Computed values of Fermi velocity, volume per atom and density: crystals that contain nickel

The table lists Fermi velocity, volume per atom and density for 9 crystals that contain nickel, calculated with BEEF-vdW in VASP.

| crystal | structure | mean Fermi velocity (×10⁵ m/s) | volume per atom (Å³) | density (g/cm³) |
|---|---|---|---|---|
| NiAu | CsCl type | 2.067 | 14.70 | 14.44 |
| Ni2Pt | CdI2 type | 2.772 | 13.03 | 13.27 |
| NiPtMo2 | Pmm2 | 3.235 | 14.54 | 12.72 |
| CoNi | WC type | 3.012 | 11.01 | 8.87 |
| CoNi2 | CdI2 type | 2.917 | 11.03 | 8.85 |
| TiNi3 | Cu3Au type | 1.613 | 11.89 | 7.82 |
| NiN | zinc blende | 4.655 | 10.32 | 5.85 |
| NiSi | rock salt | 8.044 | 13.41 | 5.37 |
| NiSi | P6_3/mmc | 6.798 | 15.67 | 4.60 |

The largest volume per atom in the table belongs to NiSi (P6_3/mmc) (15.67 Å³), the smallest volume per atom to NiN (10.32 Å³). Sorting the entries by volume per atom does not bring the Fermi velocity into any clear order.